### The band gaps of crystals that contain indium

For 8 crystals that contain indium, we calculated the band gaps with PBEsol, using PySCF. The results are collected in the table that follows. These calculations start from structures that had already been relaxed, using PBE rather than the method applied here. Only the mean atomic mass does not come from the calculations, since it is determined by the formula.

```
crystal	structure	band gap (eV)	mean atomic mass (u)
InAlN2	P-6m2	0.54	42
ScInN2	P3m1	1.30	47
Al2InAs2P	Imm2	1.21	58
GaInAsP	Pmm2	0.00	73
In2CdSe4	I-42m	0.64	94
In3Cu3AgSn	Pmm2	0.00	95
InSn	Cmme	0.00	117
AlInBi2	P-4m2	0.00	140
```

There is a general tendency in the table for a larger band gap to go along with a lower mean atomic mass. One exception is Al2InAs2P. Its band gap of 1.21 eV is larger than the 0.54 eV of InAlN2, but its mean atomic mass, at 58 u, is higher than that of InAlN2, at 42 u.

As a rule, PBEsol underestimates band gaps compared with measurement.